## A table of density, volume per atom and formation energy for crystals that contain germanium

The values in the table below are the density, volume per atom and formation energy of 14 crystals that contain germanium, calculated with rev-vdW-DF2 using VASP. Unlike the other columns, the mean atomic mass was not calculated but simply taken from the formula.

<table>
<tr><th>crystal</th><th>mean atomic mass (u)</th><th>density (g/cm³)</th><th>volume per atom (Å³)</th><th>formation energy (eV/atom)</th></tr>
<tr><td>ScGeSbTeSe3 (Pm)</td><td>86.3</td><td>5.468</td><td>26.20</td><td>-0.7165</td></tr>
<tr><td>YGe2SbSe5 (P3m1)</td><td>83.4</td><td>5.491</td><td>25.23</td><td>-0.7026</td></tr>
<tr><td>In2GeBi2Te7 (P-3m1)</td><td>134.5</td><td>6.988</td><td>31.95</td><td>-0.2062</td></tr>
<tr><td>Ni3GeO4 (Cm)</td><td>39.1</td><td>6.597</td><td>9.84</td><td>-0.7791</td></tr>
<tr><td>Ge3PbTe2SeS (Pm)</td><td>98.9</td><td>6.195</td><td>26.52</td><td>-0.2366</td></tr>
<tr><td>Ge4TeSe4S3 (P3m1)</td><td>69.2</td><td>5.149</td><td>22.31</td><td>-0.1589</td></tr>
<tr><td>Ge8Te2Se3S3 (Pm)</td><td>73.1</td><td>5.100</td><td>23.80</td><td>-0.2334</td></tr>
<tr><td>Ge4Se3S (Pmc2_1)</td><td>69.9</td><td>5.085</td><td>22.84</td><td>-0.2824</td></tr>
<tr><td>MnGa2GeTe5 (P3m1)</td><td>100.6</td><td>6.306</td><td>26.48</td><td>-0.1417</td></tr>
<tr><td>GeSnSe2S2 (P3m1)</td><td>68.9</td><td>4.984</td><td>22.96</td><td>-0.2910</td></tr>
<tr><td>Mo3Ge2Sn3C4 (P3m1)</td><td>69.8</td><td>6.948</td><td>16.68</td><td>0.5572</td></tr>
<tr><td>SiGeO4 (P-4m2)</td><td>27.5</td><td>4.060</td><td>11.23</td><td>-2.1473</td></tr>
<tr><td>Ge2O3 (R-3)</td><td>38.7</td><td>4.693</td><td>13.68</td><td>-1.6103</td></tr>
<tr><td>In2Ge4O11 (P-1)</td><td>40.9</td><td>4.222</td><td>16.11</td><td>-1.5876</td></tr>
</table>

The density follows the formation energy fairly well, in the sense that crystals whose formation energy is higher mostly have a higher density too. Ge8Te2Se3S3 and Ni3GeO4 go against the trend. With a formation energy of -0.2334 eV/atom, Ge8Te2Se3S3 lies above Ni3GeO4 at -0.7791 eV/atom, while its density is lower, at 5.100 g/cm³ against 6.597 g/cm³. The density ranges from 4.060 g/cm³ for SiGeO4 up to 6.988 g/cm³ for In2GeBi2Te7.